Crystals that contain tin, calculated minimum direct gaps

For 11 crystals that contain tin, SIESTA calculations at the LDA level give the minimum direct gaps shown below. The structures used here were relaxed with HSE06 in advance. The mean atomic mass is not a calculated result. It follows from the formula.

```
crystal,structure,minimum direct gap (eV),mean atomic mass (u)
BaSnF6,R-3m,4.7,46
Ba2SnO4,I4/mmm,2.9,65
SrSnO3,Pnma,1.9,51
Si3Sn3N8,C2,1.7,39
CdSnO3,R-3,1.2,56
MgSnAsP,I2_12_12_1,0.8,62
MgSnSbP,I2_12_12_1,0.4,74
ZnCdCu4Sn2S8,C2,0.3,58
SnPb4TeSe4,R3m,0.3,139
MgSnPbSe3,P3m1,0.3,98
SiSn,P-3m1,0.2,73
```

Crystals with a larger minimum direct gap mostly have a lower mean atomic mass. Compare Ba2SnO4 with CdSnO3. With 2.9 eV, Ba2SnO4 has the larger minimum direct gap (against 1.2 eV), yet its mean atomic mass of 65 u is higher than the 56 u of CdSnO3. Minimum direct gap ranges from 0.2 eV for SiSn to 4.7 eV for BaSnF6.